The density of states near the Fermi level, maximum atomic spin moment and degree of spin polarisation near the Fermi level given here for 10 crystals that contain vanadium were calculated, with optB88-vdW as the method and SIESTA 5.4.2 as the code. The crystal structures were relaxed beforehand with PBE, a different method from the one used for these values. The column with the mean atomic mass needs no calculation, since the formula fixes it.

| crystal | structure | DOS within 0.2 eV of the Fermi level (states/eV per atom) | mean atomic mass (u) | max. spin moment of an atom (μB) | degree of spin polarisation (%) |
|---|---|---|---|---|---|
| TiVO4 | I-4m2 | 0.542 | 27.1 | 0.96 | 95 |
| TiVO4 | Cmmm | 0.489 | 27.1 | 0.94 | 100 |
| V2O3 | R-3c | 0.974 | 30.0 | 1.50 | 35 |
| SrMgVO4 | I4mm | 0.330 | 32.4 | 0.77 | 84 |
| HfVO4 | I-4m2 | 0.576 | 48.9 | 1.02 | 99 |
| VWO4 | I-4m2 | 0.510 | 49.8 | 2.01 | 74 |
| HfTiVN3 | Imm2 | 0.516 | 53.2 | 1.14 | 16 |
| Zr3VN | Cmcm | 0.879 | 67.7 | 1.75 | 4 |
| VBiSe2O2 | Cmmm | 0.554 | 75.0 | 0.85 | 30 |
| YHf2V | Pmm2 | 1.115 | 124.2 | 1.78 | 5 |

The degree of spin polarisation near the Fermi level ranges from 4 % for Zr3VN to 100 % for TiVO4 (Cmmm). As a rule, the mean atomic mass tends to be lower where the degree of spin polarisation near the Fermi level is higher. Compare HfVO4 and V2O3: HfVO4 has a higher degree of spin polarisation near the Fermi level, 99 % against 35 %, and still its mean atomic mass of 48.9 u is higher than the 30.0 u of V2O3. The mean degree of spin polarisation near the Fermi level is 74 % among the 7 crystals that contain oxygen and 8 % among all others.